**Films with (001) faces: band gap, electron affinity and ionisation energy**

Here we compare 7 films with (001) faces. For each one the table gives the band gap, electron affinity and ionisation energy. The values come from r2SCAN calculations in VASP. Before these calculations we relax all structures with PBE.

| crystal | crystal structure | film | band gap (eV) | electron affinity (eV) | ionisation energy (eV) |
|---|---|---|---|---|---|
| SiO2(001) | P4_12_12 | 10.6 Å | 4.142 | 4.35 | 8.49 |
| HfO2(001) | I4_1/amd | 10.6 Å | 4.049 | 2.10 | 6.15 |
| ScAlO3(001) | Pnma | 9.9 Å | 4.038 | 2.60 | 6.63 |
| GeO2(001) | – | 11 Å, O at the surface | 2.557 | 5.94 | 8.49 |
| AgCl(001) | rock salt | 8.4 Å | 1.654 | 4.13 | 5.78 |
| PbSe(001) | rock salt | 12.4 Å | 1.355 | 3.33 | 4.69 |
| SnSe2(001) | Fd-3m | 11.1 Å | 0.453 | 5.46 | 5.92 |

The table shows a trend. The ionisation energy is usually higher in crystals whose band gap is larger. GeO2(001) has a band gap of 2.557 eV and an ionisation energy of 8.49 eV. HfO2(001) has a larger band gap, 4.049 eV. Its ionisation energy, 6.15 eV, is nonetheless lower. This pair goes against the trend. The 4 crystals that contain oxygen have a mean band gap of 3.697 eV. The others have a mean of 1.154 eV. SiO2(001) has the largest band gap in the table, at 4.142 eV. SnSe2(001) has the smallest, at 0.453 eV.